We computed the minimum direct gaps of 15 crystals of space group P3m1 with PBEsol in Quantum ESPRESSO. The values are listed below. The column with the mean atomic mass contains no calculated values. These follow from the formula of each crystal.

```
crystal      minimum direct gap (eV)  mean atomic mass (u)
Al2Ga4As5P                     0.740                 61.54
AlGa2BN4                       3.026                 29.16
LiAg2BrCl2                     1.681                 62.25
Mg5HgTe4Se2                    0.639                 82.54
AlGa4InP6                      0.958                 50.54
Ti2SiPbO8                      1.613                 38.25
CaMgZnO3                       1.831                 29.63
CdSn3O4                        0.712                 66.57
Si5Ge3                         0.330                 44.79
SiPbP2                         0.836                 74.31
Y2Sc3GaN6                      1.024                 38.87
Y2Sc3InN6                      1.087                 42.63
Al4Ga4AsP7                     1.178                 42.41
Y3Sc2GaN6                      0.849                 42.53
Y3Sc2InN6                      0.931                 46.29
```

The largest minimum direct gap in the table belongs to AlGa2BN4, with 3.026 eV, and the smallest minimum direct gap to Si5Ge3, with 0.330 eV. Looking down the table, one sees that the minimum direct gap mostly runs opposite to the mean atomic mass: crystals with a higher mean atomic mass usually have a smaller minimum direct gap. A comparison of LiAg2BrCl2 with Y3Sc2GaN6 runs against this tendency: LiAg2BrCl2 has a higher mean atomic mass (62.25 u against 42.53 u), and yet its minimum direct gap, 1.681 eV, is larger than the 0.849 eV of Y3Sc2GaN6.

Calculations of this kind do not show whether all of these crystals can be made, and some of them exist only on paper.